Calculated lattice parameter a and maximum zone-centre phonon frequency without LO shift of crystals of space group Pa-3 that contain oxygen

The following table gives calculated values of the lattice parameter a and maximum zone-centre phonon frequency without LO shift for 7 crystals of space group Pa-3 that contain oxygen. All calculations were carried out with PBEsol in the unnamed code.

```
crystal  a (Å)  max. phonon at Γ, no LO shift (cm⁻¹)
HgO2     5.488                                 789.6
CdO2     5.299                                 862.1
ZnO2     4.869                                 868.6
IrO2     4.863                                 694.5
MgO2     4.841                                 904.0
GeO2     4.711                                 684.7
SiO2     4.452                                 805.6
```

Across these crystals, the lattice parameter a did not follow the maximum zone-centre phonon frequency without LO shift in any recognisable way. Of all the crystals listed, HgO2 had the largest lattice parameter a and SiO2 the smallest.